**Computed values for crystals of space group P6_3mc: effective electron mass and minimum direct gap**

The table lists the effective electron mass and minimum direct gap of 8 crystals of space group P6_3mc, calculated with PBE in CP2K 2026.2. These calculations use structures that had already been relaxed with r2SCAN. Note on the mass column: these values follow from the formulas and are not calculated results.

| crystal | mean atomic mass (u) | electron mass (mₑ) | minimum direct gap (eV) |
|---|---|---|---|
| ZnHgS2 | 82.52 | 0.065 | 0.39 |
| CdS | 72.23 | 0.121 | 1.09 |
| ZnS | 48.72 | 0.172 | 2.15 |
| MgZn4O5 | 36.58 | 0.191 | 1.06 |
| ZrSiC2 | 35.83 | 0.224 | 0.74 |
| MgS | 28.18 | 0.250 | 3.30 |
| HfSiC2 | 57.65 | 0.319 | 1.18 |
| HfGeO4 | 52.52 | 0.743 | 4.63 |

With 0.743 mₑ, the effective electron mass of HfGeO4 is the largest in the table. The effective electron mass of ZnHgS2, 0.065 mₑ, is the smallest. The minimum direct gap mostly follows the effective electron mass: crystals with a larger effective electron mass generally show a larger minimum direct gap. Compare ZrSiC2 with CdS: the effective electron mass is larger for ZrSiC2 (0.224 mₑ) than for CdS (0.121 mₑ), while the minimum direct gap of ZrSiC2 (0.74 eV) is smaller than that of CdS (1.09 eV). This is an exception to the tendency. If we take only the 4 crystals that contain sulfur, the mean effective electron mass is 0.152 mₑ. The crystals outside this group give a mean of 0.369 mₑ.